Calculated band gaps of crystals of space group P-3m1 that contain selenium

For 8 crystals of space group P-3m1 that contain selenium, the band gaps were calculated with VASP at the r2SCAN level and are given in the table. Before the calculations, the structures were relaxed using PBE+D3(BJ). The mean atomic mass depends only on the formula and is therefore not a calculated result.

| crystal | mean atomic mass (u) | band gap (eV) |
|---|---|---|
| TaSeS | 97 | 0.00 |
| ZrSeS | 67 | 0.34 |
| MoTeSe | 101 | 0.44 |
| HfSn3Se8 | 97 | 0.29 |
| TiSeS | 53 | 0.00 |
| Sn3Se2S4 | 71 | 0.83 |
| HfSeS | 97 | 0.48 |
| GaInSe2 | 86 | 0.80 |

A clear trend of the mean atomic mass with the band gap is not found for these crystals. The band gap increases steadily along TiSeS 0.00 eV, ZrSeS 0.34 eV, HfSeS 0.48 eV, in which a single element is replaced by the heavier members of its group.